Calculated with mTASK in VASP 6.6.1, the band gaps of 12 crystals that contain arsenic are collected in the table below. Prior to the calculations, each structure was relaxed with r2SCAN. No calculation is behind the mean atomic mass. It is fixed by the formula.

```
crystal	band gap (eV)	mean atomic mass (u)
In5Sb4As (R3m)	0.000	114
Sr2AuAs (Heusler)	1.408	112
In4As3P (P-43m)	0.865	89
Ca2AuAs (Heusler)	1.068	88
In6SbAsP4 (C222)	1.100	84
In4AsP3 (P-43m)	1.487	78
ZnGeAs2 (I-42d)	1.112	72
Al3InAs4 (Pmm2)	2.533	62
Cu3AsSe2S2 (P-42m)	0.000	61
BeGeAs2 (I-42d)	1.398	58
Al3B2As2P3 (R3m)	1.373	35
Al3B2As2N3 (R3m)	0.000	29
```

Across these crystals, band gap shows no clear dependence on mean atomic mass. Similar mean atomic mass does not guarantee similar band gap: In5Sb4As (114 u, 0.000 eV) and Sr2AuAs (112 u, 1.408 eV) are a case in point.